### Table: density, elastic constant C33 and bulk modulus for crystals that contain silicon

The table below lists the density, elastic constant C33 and bulk modulus of 6 crystals that contain silicon, which I calculated with r2SCAN in the unnamed code.

```json
[
  {"crystal": "SiSn4 (R-3m)", "density (g/cm³)": 5.211, "C33 (GPa)": 100, "bulk modulus (GPa)": 48.67},
  {"crystal": "Zn2SiSnP4 (I-4)", "density (g/cm³)": 4.026, "C33 (GPa)": 128, "bulk modulus (GPa)": 82.43},
  {"crystal": "ZnSiP2 (I-42d)", "density (g/cm³)": 3.410, "C33 (GPa)": 148, "bulk modulus (GPa)": 93.67},
  {"crystal": "Hf3Si3N8 (P-6)", "density (g/cm³)": 6.460, "C33 (GPa)": 337, "bulk modulus (GPa)": 171.31},
  {"crystal": "NbSi2 (P6_422)", "density (g/cm³)": 5.668, "C33 (GPa)": 469, "bulk modulus (GPa)": 183.98},
  {"crystal": "SiO2 (P4_2/mnm)", "density (g/cm³)": 4.269, "C33 (GPa)": 766, "bulk modulus (GPa)": 310.39}
]
```

Of the crystals in the table, SiO2 has the highest elastic constant C33 (766 GPa) and SiSn4 the lowest (100 GPa). The ranking by elastic constant C33 carries over unchanged to bulk modulus.